**Calculated formation energy, mean nearest-neighbour distance and density of crystals that contain beryllium**

We calculated the formation energy, mean nearest-neighbour distance and density for 8 crystals that contain beryllium with PET-OMAD-S in UPET 0.3.1. The results are given in the table. The mean atomic mass needed no calculation of the kind described above, since it followed from the formula alone.

\begin{tabular}{lrrrrr}
\hline
crystal & structure & formation energy (eV/atom) & mean nearest-neighbour distance (Å) & mean atomic mass (u) & density (g/cm³) \\
\hline
BeSiN2 & I-42d & -1.371 & 1.752 & 16.3 & 3.2 \\
BeGeAs2 & P3m1 & -0.107 & 2.301 & 57.9 & 4.9 \\
Na2BeSnSe4 & I-42m & -0.693 & 2.432 & 61.2 & 3.9 \\
NaBeAgSnSe4 & I-4 & -0.495 & 2.399 & 71.8 & 4.8 \\
BeCd2Se3 & P3m1 & -0.547 & 2.427 & 78.5 & 5.4 \\
BePbTeS & R3m & -0.453 & 2.361 & 94.0 & 7.0 \\
Zn2BeHg2Te5 & R3m & -0.237 & 2.628 & 117.9 & 6.7 \\
BeHg4Te4Se & R3m & -0.140 & 2.651 & 140.1 & 7.5 \\
\hline
\end{tabular}

In this set, the mean nearest-neighbour distance ranged from 1.752 Å for BeSiN2 to 2.651 Å for BeHg4Te4Se. On the whole, the mean atomic mass was higher where the mean nearest-neighbour distance was larger. Comparing Na2BeSnSe4 with BePbTeS gave a counterexample. The mean nearest-neighbour distance of Na2BeSnSe4, 2.432 Å, was larger than that of BePbTeS, 2.361 Å, whereas its mean atomic mass, 61.2 u, was lower than the 94.0 u found for BePbTeS.